For 16 crystals that contain vanadium, the mean nearest-neighbour distance and density were calculated in SevenNet with SevenNet-l3i5, and the table collects the results. The mean atomic mass needed no calculation beyond the formula.

\begin{tabular}{lrrr}
\hline
crystal & mean nearest-neighbour distance (Å) & density (g/cm³) & mean atomic mass (u) \\
\hline
HfVSi4 (Amm2) & 2.52 & 6.4 & 57.0 \\
HfTiNbVSi8 (Cm) & 2.50 & 5.6 & 49.6 \\
VRuBi2O6 (P4/mmm) & 2.12 & 8.9 & 66.6 \\
VNi2PdGe2 (P4mm) & 2.40 & 8.6 & 70.0 \\
KNaNbVO6 (Pmmm) & 2.10 & 4.1 & 30.2 \\
TiVO4 (P-42\_1m) & 1.95 & 4.3 & 27.1 \\
VSiC2 (P6\_3mc) & 1.89 & 3.9 & 25.8 \\
HfVSe4 (Pc) & 2.54 & 6.8 & 90.9 \\
VCoGe (half-Heusler) & 2.40 & 7.1 & 60.8 \\
VCrS4 (Cmmm) & 2.30 & 3.8 & 38.5 \\
Li2TaVO6 (P4/m) & 2.00 & 5.3 & 34.2 \\
CeVO4 (I4\_1/amd) & 1.87 & 4.8 & 42.5 \\
VCr4CuS8 (F-43m) & 2.32 & 3.9 & 41.4 \\
VGe3 (Pm-3n) & 2.62 & 6.8 & 67.2 \\
Ca2TiVO6 (P4/mmm) & 2.09 & 3.9 & 27.5 \\
NbVC2 (R-3m) & 2.15 & 6.8 & 42.0 \\
\hline
\end{tabular}

VGe3 had the largest mean nearest-neighbour distance, 2.62 Å, and CeVO4 the smallest, 1.87 Å. On the whole, the mean nearest-neighbour distance rose with the mean atomic mass, though not in every case. One exception was CeVO4: its mean atomic mass was higher than that of KNaNbVO6 (42.5 u against 30.2 u), yet its mean nearest-neighbour distance was smaller (1.87 Å against 2.10 Å). The mean atomic mass of VRuBi2O6 (66.6 u) was close to that of VGe3 (67.2 u), yet their mean nearest-neighbour distance differed clearly, 2.12 Å against 2.62 Å.